Below you'll find distance to the site's neighbours and change in volume per atom for 11 point defects in crystals that contain aluminium. These are calculated values (r2SCAN, run in the unnamed code).

| crystal | crystal structure | defect | mean distance to neighbours (Å) | change in volume (%) |
|---|---|---|---|---|
| NbAl3 | I4/mmm | Hg-doped, cell of 36 atoms | 2.861 | 1.0 |
| TaAl3 | I4/mmm | 20% Zr | 2.855 | 2.1 |
| Al5W | P6_322 | Si-doped, cell of 36 atoms | 2.752 | -0.5 |
| MnAl2Si | P6_3/mmc | Sn-doped, cell of 32 atoms | 2.747 | 1.6 |
| AlAs | NiAs type | Zn-doped, cell of 36 atoms | 2.648 | 0.1 |
| ZnAl2Se4 | I-4 | 25% Ge | 2.539 | 2.4 |
| VAlFe2 | Heusler | Mn-doped, cell of 32 atoms | 2.448 | 0.3 |
| AlBiO3 | R3c | Sb-doped, cell of 40 atoms | 2.369 | 0.5 |
| AlGa5P6 | P3m1 | Zn-doped, cell of 48 atoms | 2.352 | -0.2 |
| Ti3Al2Mo3C4 | P3m1 | W-doped, cell of 48 atoms | 2.103 | 0.0 |
| MnAlO3 | P-1 | F-doped, cell of 30 atoms | 1.988 | 1.6 |

The change in volume per atom and the distance to the site's neighbours don't appear to be related in any obvious way here. At the top end for distance to the site's neighbours is Hg-doped NbAl3 with 2.861 Å. At the bottom is F-doped MnAlO3 with 1.988 Å.